### Substitution energy, change in volume per atom and gap between filled and empty levels for a set of niobium-doped crystals

The table lists 9 niobium-doped crystals with their substitution energy, change in volume per atom and gap between filled and empty levels, all calculated with r2SCAN in the unnamed plane-wave code.

```
crystal,crystal structure,defect,substitution energy (eV),change in volume (%),gap between filled and empty levels (eV)
AlN,wurtzite,"Nb-doped, cell of 48 atoms",4.01,1.53,1.504
HfGeO4,I4_1/a,"Nb-doped, cell of 24 atoms",3.57,-0.77,1.369
LiTaO3,R3c,"Nb-doped, cell of 40 atoms",3.45,1.47,0.601
CdGeP2,I-42d,"Nb-doped, cell of 32 atoms",0.05,1.04,0.253
Ge3N4,P31c,"Nb-doped, cell of 28 atoms",-0.20,2.92,0.032
Ta3S5,P1,"Nb-doped, cell of 32 atoms",-0.21,0.28,0.000
CoSi,P2_13,"Nb-doped, cell of 32 atoms",2.66,4.05,0.000
GeO2,Pbcn,"Nb-doped, cell of 24 atoms",-1.91,4.20,0.000
W3MoO12,P4,"Nb-doped, cell of 32 atoms",0.45,4.74,0.000
```

Crystals with a higher substitution energy mostly have a larger gap between filled and empty levels as well, though not in every case. Nb-doped CoSi and Nb-doped Ge3N4 go the other way. Although the substitution energy of Nb-doped CoSi is higher (2.66 eV versus -0.20 eV), its gap between filled and empty levels of 0.000 eV is smaller than the 0.032 eV found for Nb-doped Ge3N4.